Each of the 9 crystals of two elements below appears with its basal-plane product of resistivity and mean free path and volume per atom, computed with r2SCAN in the unnamed code.

```
crystal  structure  basal-plane product of resistivity and mean free path (×10⁻¹⁶ Ω m²)  volume per atom (Å³)
CsN2        I4/mmm                                                                 25.2                25.839
ScHf5        P-62m                                                                 18.3                22.538
LaCu2       P6/mmm                                                                 10.0                20.619
ScTa5        P-62m                                                                 22.4                19.161
TiAl         P-3m1                                                                  8.3                16.658
AuPt3       I4/mmm                                                                  6.7                15.799
Al3Os2      I4/mmm                                                                 12.4                13.663
MoN        WC type                                                                  6.2                10.074
ScB2        P6/mmm                                                                  9.9                10.050
```

- For basal-plane product of resistivity and mean free path, the extremes are CsN2 with 25.2 ×10⁻¹⁶ Ω m² and MoN with 6.2 ×10⁻¹⁶ Ω m².
- There is a tendency for the basal-plane product of resistivity and mean free path to be larger where the volume per atom is larger.
- This does not hold for TiAl and Al3Os2. The volume per atom of TiAl is larger (16.658 Å³ against 13.663 Å³), while its basal-plane product of resistivity and mean free path is smaller (8.3 ×10⁻¹⁶ Ω m² against 12.4 ×10⁻¹⁶ Ω m²).